### Calculated density of states near the Fermi level and maximum atomic spin moment for crystals that contain iron

Listed here are 11 crystals that contain iron together with their density of states near the Fermi level and maximum atomic spin moment. The values come from PBEsol calculations run in FLEUR. All geometries had been relaxed with PBE prior to the calculations reported here.

| crystal | DOS within 0.2 eV of the Fermi level (states/eV per atom) | max. spin moment of an atom (μB) |
|---|---|---|
| FeNi2 (cubic Laves) | 1.298 | 3.0 |
| Fe4Co (I4/mmm) | 1.205 | 2.4 |
| Fe2P (P4/nmm) | 0.984 | 1.7 |
| FeCu (I4_1/amd) | 0.893 | 2.4 |
| Mn2FeSiC (P4/mmm) | 0.830 | 1.0 |
| MnFeNi6 (P4/mmm) | 0.739 | 3.3 |
| Fe2Co3Cu3 (P-4m2) | 0.706 | 2.7 |
| Fe4NiPd2Pt (C2/m) | 0.659 | 2.9 |
| Fe4Co (R-3m) | 0.571 | 2.6 |
| FeGe2 (P4/mmm) | 0.547 | 0.0 |
| K2FeAgH6 (P4/mmm) | 0.484 | 2.1 |

There is no clear connection between the density of states near the Fermi level and the maximum atomic spin moment of these crystals.